The table lists 7 crystals of four elements with their band gap and net spin moment per atom. We calculate all values with PBE+D2 in Quantum ESPRESSO 7.5. The crystal structures come from an earlier relaxation with PBEsol.

```
crystal,structure,band gap (eV),net moment per atom (μB)
InNi2SbO6,R3,0.1,0.0
Cr4AlSnC2,P-6m2,0.0,0.1
Cd2FeAgO4,P2/m,0.0,0.5
LiFePO4,Fdd2,0.2,0.6
LiFePO4,Pnma,0.3,0.6
Sr2MnFeO6,P4/mmm,0.0,0.7
FeCoNiPd,Pmmm,0.0,1.4
```

The net spin moment per atom neither rises nor falls in any clear way with the band gap here. The net spin moment per atom of FeCoNiPd is 1.4 μB. This is the largest value here. The smallest value belongs to InNi2SbO6, at 0.0 μB.